Results for crystals that contain silicon: band gap and effective electron mass

This table gives calculated values of the band gap and effective electron mass for 6 crystals that contain silicon. The calculations used PBE+D3(BJ) and were carried out in Quantum ESPRESSO. Prior to these calculations, the structures were relaxed with PBE. The mean atomic mass requires no calculation of the crystal, since it is fixed by the chemical formula.

```
crystal           band gap (eV)  mean atomic mass (u)  electron mass (mₑ)
Si2CO6 (C2)                 6.0                    18                 0.5
SiO2 (rutile)               5.1                    20                 0.4
SiO2 (C2)                   5.7                    20                 0.6
MgZnSi2N4 (P2_1)            3.5                    25                 0.3
ZnSiN2 (Pna2_1)             3.2                    30                 0.3
SiGe4SnN8 (Pm)              1.7                    39                 0.3
```

- A comparison of averages gives a mean effective electron mass of 0.5 mₑ for the 3 crystals that contain oxygen, against 0.3 mₑ for all other entries.
- As a rule, though with some deviations, the crystals whose effective electron mass is larger are also those whose band gap is larger.
- A counterexample is provided by SiO2 (C2) and Si2CO6. With an effective electron mass of 0.6 mₑ, SiO2 (C2) exceeds the 0.5 mₑ of Si2CO6 in this respect, yet its band gap is smaller: 5.7 eV, as opposed to 6.0 eV for Si2CO6.